# Crystals of space group I-42d and their calculated band gaps

Calculations with PBE, carried out in ABINIT 10.8.3, provide the band gaps of the 8 crystals of space group I-42d listed in the table below. The calculations were performed on crystal structures that had first been relaxed with PBEsol. The mean atomic mass listed in the table is not a result of the calculations but follows directly from the chemical formula.

```json
[
  {"crystal": "SiS2", "mean atomic mass (u)": 31, "band gap (eV)": 3.015},
  {"crystal": "MgSiAs2", "mean atomic mass (u)": 51, "band gap (eV)": 1.160},
  {"crystal": "Zr2HfN4", "mean atomic mass (u)": 60, "band gap (eV)": 1.532},
  {"crystal": "AlAgSe2", "mean atomic mass (u)": 73, "band gap (eV)": 1.171},
  {"crystal": "InCuSe2", "mean atomic mass (u)": 84, "band gap (eV)": 0.000},
  {"crystal": "AlAgTe2", "mean atomic mass (u)": 98, "band gap (eV)": 1.178},
  {"crystal": "CdSnSb2", "mean atomic mass (u)": 119, "band gap (eV)": 0.000},
  {"crystal": "HgCdTe2", "mean atomic mass (u)": 142, "band gap (eV)": 0.000}
]
```

- In band gap, MgSiAs2 and AlAgTe2 are almost equal, at 1.160 eV and 1.178 eV. In mean atomic mass, by contrast, they differ distinctly, at 51 u and 98 u.
- In most cases, a larger band gap is accompanied by a lower mean atomic mass.
- AlAgTe2 departs from this tendency: its band gap is larger than that of MgSiAs2 (1.178 eV against 1.160 eV), yet its mean atomic mass is higher (98 u against 51 u).